This table contains 11 point defects in crystals that contain selenium. Their distance to the site's neighbours and change in volume per atom were not taken from experiment but calculated with PBE in the unnamed code.

| crystal | crystal structure | defect | mean distance to neighbours (Å) | change in volume (%) |
|---|---|---|---|---|
| Ge2Se3S | C2 | 16.7% As | 2.4651 | -3.39 |
| SnPb2Se3 | P-3m1 | Au-doped, cell of 24 atoms | 2.9209 | -2.99 |
| Zn2Cd2TeSe3 | Pmm2 | P-doped, cell of 32 atoms | 2.4126 | -0.99 |
| Cd5Te4Se | R3m | 25% Sb | 2.8678 | -0.71 |
| BeCdTeSe | P3m1 | Sb-doped, cell of 36 atoms | 2.5622 | -0.28 |
| Hg5Te3Se2 | R3m | Cd-doped, cell of 30 atoms | 2.8448 | -0.09 |
| MgZnSe2 | P4/mmm | As-doped, cell of 32 atoms | 2.7064 | 0.05 |
| Zr2Hf2Si4Se3S | I4mm | As-doped, cell of 48 atoms | 2.7157 | 0.18 |
| MgZnSeS | P3m1 | Sb-doped, cell of 48 atoms | 2.6157 | 1.68 |
| Li2ZnSeO | P4/mmm | Mg-doped, cell of 40 atoms | 1.9935 | 2.07 |
| Cd5Se4S | Imm2 | 25% Br | 2.9388 | 6.22 |

Among the listed crystals, the distance to the site's neighbours of Cd5Se4S with 25% Br is largest and that of Mg-doped Li2ZnSeO is smallest, with 2.9388 Å and 1.9935 Å respectively. The change in volume per atom and the distance to the site's neighbours appear to be unrelated for the crystals listed here. A mean distance to the site's neighbours of 2.4320 Å is obtained for the 4 crystals that contain zinc, compared with 2.7593 Å for the others.